# Computed formation energy, density and mean nearest-neighbour distance for crystals of two elements

I ran MACE-MPA-0+D3(BJ) calculations in MACE 0.3.16 for 11 crystals of two elements, and the table below gives the formation energy, density and mean nearest-neighbour distance that came out of them.

```
crystal	structure	formation energy (eV/atom)	density (g/cm³)	mean nearest-neighbour distance (Å)
SnO2	Imma	-1.57	3.8	1.987
AsI3	R-3	-0.57	5.3	2.806
CdO	wurtzite	-1.15	6.4	2.207
SiO2	Imma	-2.96	1.8	1.614
GeO2	P6_3/mmc	-1.67	2.7	1.729
SnO2	rutile	-1.94	6.8	2.074
BaH2	fluorite	-0.58	3.8	2.704
Al2O3	Pbcn	-3.18	4.0	1.864
GaO	I4/mmm	-1.70	5.3	2.009
HfSe2	Pca2_1	-1.19	8.5	2.619
ZrO2	P2_1/c	-3.59	5.6	2.103
```

Of all the crystals in the table, AsI3 has the largest mean nearest-neighbour distance, at 2.806 Å, while SiO2 has the smallest, at 1.614 Å. The formation energy follows the mean nearest-neighbour distance fairly well, in the sense that crystals whose mean nearest-neighbour distance is larger mostly have a higher formation energy too. An example that does not follow the pattern is ZrO2, whose mean nearest-neighbour distance of 2.103 Å exceeds the 1.729 Å of GeO2, while the formation energy of ZrO2 (−3.59 eV/atom) is lower than that of GeO2 (−1.67 eV/atom). For SnO2 (rutile) and ZrO2 the mean nearest-neighbour distance is nearly the same, 2.074 Å against 2.103 Å, whereas the formation energy differs markedly, −1.94 eV/atom against −3.59 eV/atom.